We consider 14 crystals of space group P31m. Their band gaps were calculated at the SCAN level with VASP and are listed in the table. The calculations start from structures that had been relaxed with PBEsol. The mean atomic mass needs no calculation, since it follows from the chemical formula alone.

```
crystal       band gap (eV)  mean atomic mass (u)
Al3Ga2BN6             3.829                 26.27
ScAl2Ga3N6            3.170                 32.68
AlGa5N6               2.641                 38.30
YSc3Al3In2N9          2.023                 36.69
AlGa9In2N12           1.806                 43.84
Al6SbAs5              1.780                 54.86
AlGa5P6               1.758                 46.79
Ga5InN6               1.700                 45.62
AlGa5As6              0.861                 68.76
AlGa5Sb6              0.176                 92.18
WMoSiC                0.000                 79.97
AlGa3In2Sb6           0.000                 99.70
W5MoSi3C3             0.000                 94.62
Zr2Hf3TiC3N3          0.000                 70.32
```

Crystals with a larger band gap tend to have a lower mean atomic mass, although the trend is not strict. Compared with Ga5InN6, Al6SbAs5 has a larger band gap (1.780 eV versus 1.700 eV) but a mean atomic mass that is higher (54.86 u versus 45.62 u), contrary to the general tendency. Taking only the 3 crystals that contain carbon, the mean band gap comes to 0.000 eV. Over all other entries it is 1.795 eV.